Each of the 12 films that contain germanium in this table has its electron affinity, band gap and ionisation energy from an HSE06@PBE calculation run in GPAW. The structures themselves come from an earlier relaxation with PBE.

| crystal | crystal structure | film | electron affinity (eV) | band gap (eV) | ionisation energy (eV) |
|---|---|---|---|---|---|
| GeSnSe2(11-20) | R3m | 8.2 Å | 3.8 | 1.349 | 5.128 |
| SiGe3(11-20) | R3m | 8.0 Å, H-capped | 3.1 | 1.734 | 4.854 |
| MgGeP2(110) | I-42d | 8.2 Å | 4.1 | 1.759 | 5.898 |
| Ge15P2N18(0001) | – | 8 Å, P at the surface | 4.5 | 2.087 | 6.587 |
| GeSe2(110) | I-42d | 6.4 Å | 4.2 | 2.130 | 6.301 |
| Ag2GeS3(010) | Cmc2_1 | 3.5 Å | 3.7 | 2.620 | 6.273 |
| GeSnO4(001) | I4_1/a | 5.5 Å | 6.4 | 2.786 | 9.140 |
| NaGe2N3(110) | Cmc2_1 | 10.1 Å | 2.4 | 3.135 | 5.574 |
| Ga2SiGeO7(010) | Cm | 12.2 Å | 5.0 | 3.606 | 8.569 |
| Si3GeO8(100) | Cmmm | 9.1 Å | 4.3 | 4.825 | 9.147 |
| SiGeO4(010) | P2_12_12 | 9.4 Å | 3.8 | 4.989 | 8.744 |
| ZrGeO4(001) | I4_1/a | 8.0 Å | 3.3 | 5.490 | 8.810 |

Across the table, ionisation energies run from 4.854 eV for SiGe3(11-20) to 9.147 eV for Si3GeO8(100). Sorting the table by ionisation energy reveals a broad trend: crystals with a higher ionisation energy mostly have a larger band gap too. Ge15P2N18(0001) and NaGe2N3(110) do not fit the pattern. The ionisation energy of Ge15P2N18(0001), 6.587 eV, is higher than that of NaGe2N3(110), 5.574 eV, but its band gap is smaller: 2.087 eV versus 3.135 eV. The same holds for GeSnO4(001) compared with Ga2SiGeO7(010). Although GeSnO4(001) has a higher ionisation energy (9.140 eV versus 8.569 eV), its band gap of 2.786 eV is smaller than the value of 3.606 eV for Ga2SiGeO7(010).